### Work function and surface energy computed for a set of films that contain zinc

For 17 films that contain zinc, the work function and surface energy were calculated with PBE in GPAW and are given in the table.

```
crystal,crystal structure,film,work function (eV),surface energy (J/m²)
ZnAg2SnO4(010),C2/m,4.8 Å,5.155,0.89
Zn3CuAg(11-20),P3m1,6.4 Å,4.228,0.81
ZnCuS2(11-20),P3m1,7.5 Å,5.813,0.39
ZnAl(11-20),R-3m,8.6 Å,3.996,0.78
ZnCu4(110),I4/m,8.2 Å,4.253,1.55
KZn2Ga2(100),P4/nmm,8.9 Å,3.387,0.48
Zn3Ag(11-20),P-6m2,7.2 Å,4.233,0.80
HfZnSb2(11-20),R3m,9.0 Å,4.550,-0.31
ZnAuGe2(100),Pmn2_1,4.0 Å,4.152,0.51
MnZn(110),CsCl type,17.0 Å,4.607,1.56
LiZn3(0001),P6_3/mmc,4.4 Å,3.769,0.72
LiZnSb(10-10),P6_3mc,3.9 Å,4.012,0.74
Zn2CrTe3(010),Imm2,6.6 Å,4.879,0.26
MgZn(100),Pmmn,7.8 Å,3.489,0.67
ZnAl3(111),Cu3Au type,9.3 Å,3.885,0.74
ZnCo(10-10),NiAs type,4.5 Å,4.562,1.21
ScZn3(0001),P6_3/mmc,8.8 Å,3.970,1.08
```

The table shows no clear relation between the surface energy and the work function. The 3 crystals that contain copper have a mean work function of 4.765 eV. The others have a mean work function of 4.189 eV.